Using VASP, r2SCAN calculations were carried out for 9 films that contain zinc. The table holds their calculated electron affinity and mean nearest-neighbour distance.

| crystal | crystal structure | film | electron affinity (eV) | mean nearest-neighbour distance (Å) |
|---|---|---|---|---|
| Mg3Zn2CdTe6(10-10) | P31m | 13.4 Å | 3.39 | 2.6794 |
| ZnBeCdSe3(11-20) | P3m1 | 7.9 Å | 3.63 | 2.3392 |
| MgZnSeS(11-20) | P3m1 | 4.0 Å | 2.98 | 2.3365 |
| MgZn2CdS4(010) | Cm | 3.9 Å | 3.13 | 2.2931 |
| ZnGa2S4(101) | I-42m | 14.0 Å | 4.16 | 2.2465 |
| Zn2CdO3(110) | I4/mmm | 6.7 Å | 4.22 | 2.1154 |
| InGaZnO4(11-20) | R3m | 5.0 Å | 4.44 | 1.9367 |
| ZnSnO3(0001) | R-3 | 4.7 Å | 3.77 | 1.9303 |
| V2Zn2O7(110) | C2/m | 10.1 Å | 5.19 | 1.7698 |

In general, the mean nearest-neighbour distance was smaller where the electron affinity was larger. Mg3Zn2CdTe6(10-10) and MgZnSeS(11-20) went against this tendency. Mg3Zn2CdTe6(10-10) had the larger electron affinity (3.39 eV against 2.98 eV), yet its mean nearest-neighbour distance (2.6794 Å) was larger than that of MgZnSeS(11-20) (2.3365 Å). Across the table, the mean nearest-neighbour distance ranged from 1.7698 Å for V2Zn2O7(110) to 2.6794 Å for Mg3Zn2CdTe6(10-10).